Worked example: mean nearest-neighbour distance and density of crystals of space group Cmmm

In this example, 21 crystals of space group Cmmm are compared. Their mean nearest-neighbour distance and density were calculated with PET-OMat-S, using UPET 0.3.1. The mean atomic mass in the table is not a result of the calculations. It follows directly from the formula.

```
crystal       mean nearest-neighbour distance (Å)  density (g/cm³)  mean atomic mass (u)
CuPt3                                        2.75           18.282                   162
NbW2                                         2.76           15.199                   154
TiTa3Ru4                                     2.69           13.226                   124
CoAg                                         2.66            9.430                    83
Cu3Ag                                        2.65            9.247                    75
Al3Rh5                                       2.58            8.925                    74
ZrNb2Pb3O9                                   2.22            8.147                    70
GaInN2                                       2.19            7.689                    53
Mn6AlGa                                      2.55            7.128                    53
CaZn3Pd2                                     2.68            6.948                    75
VMoSi2                                       2.49            6.136                    51
YAl2InN4                                     2.24            5.632                    39
Sn3PbSe8                                     2.72            5.569                   100
Al2In2SbAs2P                                 2.72            5.530                    73
AlCu                                         2.52            5.463                    45
TaV4CrO12                                    1.94            5.443                    35
SrCd2S3                                      2.64            4.220                    68
VSnS4                                        2.41            3.922                    50
MgMnF4                                       2.04            3.415                    26
TiAl3                                        2.73            3.287                    32
Li2CoCl4                                     2.48            2.624                    31
```

It can be seen that density and mean atomic mass mostly rise together: the crystals with a higher density usually have a higher mean atomic mass. An exception to this tendency is formed by ZrNb2Pb3O9 and Sn3PbSe8. The density of ZrNb2Pb3O9 is higher (8.147 g/cm³ against 5.569 g/cm³), yet its mean atomic mass (70 u) is lower than that of Sn3PbSe8 (100 u). The lower density of Sn3PbSe8 may seem surprising, since its atoms are heavier than those of ZrNb2Pb3O9. The reason is that each atom occupies more space, 29.70 Å³ against 14.17 Å³.